Calculations with LDA in FLEUR gave the net spin moments per atom shown here. The set covers 11 crystals of the CdI2 type. The input structures had been relaxed with rev-vdW-DF2 first. The column of mean atomic mass needs no calculation. The formula fixes it.

| crystal | net moment per atom (μB) | mean atomic mass (u) |
|---|---|---|
| CoO2 | 0.21 | 30.3 |
| CrS2 | 0.68 | 38.7 |
| CoCl2 | 1.00 | 43.3 |
| CrSe2 | 0.72 | 70.0 |
| FeBr2 | 1.33 | 71.9 |
| NiBr2 | 0.67 | 72.8 |
| CoBr2 | 0.99 | 72.9 |
| CuBr2 | 0.00 | 74.5 |
| MnI2 | 1.67 | 102.9 |
| FeI2 | 1.33 | 103.2 |
| CoI2 | 0.33 | 104.2 |

In this set, the mean atomic mass does not follow the net spin moment per atom. One element changes down a group: CoCl2 1.00 μB, CoBr2 0.99 μB, CoI2 0.33 μB. The net spin moment per atom falls at each step.